**Crystals of two elements: volume per atom, Poisson's ratio and elastic constant C33**

Given below are volume per atom, Poisson's ratio and elastic constant C33 of 18 crystals of two elements, as calculated with PBE using VASP.

```
crystal           volume per atom (Å³)  Poisson's ratio  C33 (GPa)
Ba2Te3 (I4_1md)                   39.8           0.3329      50.99
TlSe (I4/mcm)                     30.5           0.3138      57.84
Ba2S3 (I4_1md)                    30.0           0.3306      72.90
GaAs (wurtzite)                   23.7           0.2280     137.95
Si5Sn (P3m1)                      22.7           0.2200     162.30
AgAu (R-3m)                       17.8           0.3971     171.69
TiAs (NiAs type)                  17.8           0.2668     193.09
PtBi (NiAs type)                  23.7           0.3726     195.31
ZnO (P6_3mc)                      12.4           0.3551     208.11
Ti2Al3 (R-3m)                     16.9           0.2613     219.80
WSn2 (P6_222)                     19.9           0.2840     244.50
AlMo3 (P4/mmm)                    15.6           0.3405     307.22
Al2Pt (I4/mmm)                    15.3           0.3591     342.42
WSi2 (P6_222)                     13.6           0.2266     411.86
RhW (P4/mmm)                      14.9           0.2748     493.13
TcN (NiAs type)                    9.7           0.2996     583.78
GeC3 (P-4m2)                       8.7           0.1532     599.16
TaN (I4_1md)                      10.9           0.2008     660.69
```

A tendency is seen: as the elastic constant C33 rises, the volume per atom mostly falls. The trend is not followed by AlMo3 and ZnO. The elastic constant C33 of AlMo3 is higher (307.22 GPa, against 208.11 GPa for ZnO), while the volume per atom of AlMo3, at 15.6 Å³, is larger than the 12.4 Å³ of ZnO. The tendency is also broken by PtBi and AgAu. The elastic constant C33 of PtBi is higher than that of AgAu (195.31 GPa compared with 171.69 GPa), yet PtBi shows a larger volume per atom (23.7 Å³ compared with 17.8 Å³). The elastic constant C33 ranges from 50.99 GPa for Ba2Te3 to 660.69 GPa for TaN. PBE usually gives volumes slightly larger than measured, and so densities slightly too low.